LDA calculations in GPAW gave the density of states near the Fermi level, surface energy and mean nearest-neighbour distance listed here for 10 films with (001) faces.

```
crystal,crystal structure,film,DOS within 0.2 eV of the Fermi level (states/eV per atom),surface energy (J/m²),mean nearest-neighbour distance (Å)
CoB(001),Pnma,3.9 Å,1.124,3.70,1.85
Ti2Ag(001),I4/mmm,17.8 Å,1.289,3.04,2.78
Nb(001),bcc,19.6 Å,1.270,2.73,2.77
Al2CoRu(001),P2_1,9.3 Å,1.109,2.62,2.40
AlRu(001),P2_13,7.1 Å,0.898,2.52,2.46
PtGe(001),Pnma,6.0 Å,0.439,1.39,2.48
Al(001),fcc,4.0 Å,0.501,1.16,2.82
LiZn(001),Fd-3m,5.9 Å,0.400,1.08,2.54
InAu3(001),Pmmn,10.2 Å,0.355,0.87,2.82
SeS(001),P4/mmm,16.5 Å,0.461,0.26,2.59
```

Where the density of states near the Fermi level is higher, the surface energy tends to be higher too. The trend fails for SeS(001) against LiZn(001). With the higher density of states near the Fermi level (0.461 states/eV per atom against 0.400 states/eV per atom), SeS(001) has the lower surface energy (0.26 J/m² against 1.08 J/m²). The highest density of states near the Fermi level belongs to Ti2Ag(001) (1.289 states/eV per atom), the lowest to InAu3(001) (0.355 states/eV per atom).